# Computed gap between filled and empty levels, outward shift of the neighbours and maximum atomic spin moment for point defects in crystals that contain iron

We consider 12 point defects in crystals that contain iron. Their gap between filled and empty levels, outward shift of the neighbours and maximum atomic spin moment were calculated at the r2SCAN level with the unnamed code and are listed in the table.

```
crystal     crystal structure                               defect  gap between filled and empty levels (eV)  mean outward shift of neighbours (Å)  max. spin moment of an atom (μB)
FeBO3                    R-3c   B-on-Fe antisite, cell of 40 atoms                                       1.7                                -0.070                             3.927
BiFeO3                    R3c          O vacancy, cell of 39 atoms                                       0.8                                -0.025                             3.744
LiLa2FeO6                 R-3         Fe vacancy, cell of 39 atoms                                       0.7                                 0.032                             2.449
Sr2FeO3                  Immm         Fe vacancy, cell of 29 atoms                                       0.6                                 0.251                             3.355
FeSbO4                  I-4m2         Sb vacancy, cell of 35 atoms                                       0.3                                 0.222                             3.821
TaFePb2O6               Fm-3m  Fe-on-Ta antisite, cell of 40 atoms                                       0.3                                -0.067                             3.984
KFeSe2                   C2/c         Fe vacancy, cell of 31 atoms                                       0.3                                -0.143                             3.346
CrFeO3                    R-3         Cr vacancy, cell of 39 atoms                                       0.3                                 0.166                             3.814
FeS2                     Pnnm         Fe vacancy, cell of 47 atoms                                       0.2                                 0.054                             0.627
CsFeS2                   Immm         Fe vacancy, cell of 31 atoms                                       0.1                                -0.049                             3.271
CaFeSeO                  Pnma         Ca vacancy, cell of 31 atoms                                       0.1                                 0.343                             3.526
Nb2FePtSn2              I-42d         Nb vacancy, cell of 23 atoms                                       0.0                                -0.008                             2.160
```

The data give no clear sign that the outward shift of the neighbours depends on the gap between filled and empty levels. The values of the outward shift of the neighbours span a range between the Fe vacancy in KFeSe2, at -0.143 Å, and the Ca vacancy in CaFeSeO, at 0.343 Å. A mean outward shift of the neighbours of 0.106 Å is found for the 8 crystals that contain oxygen, compared with -0.036 Å for the rest.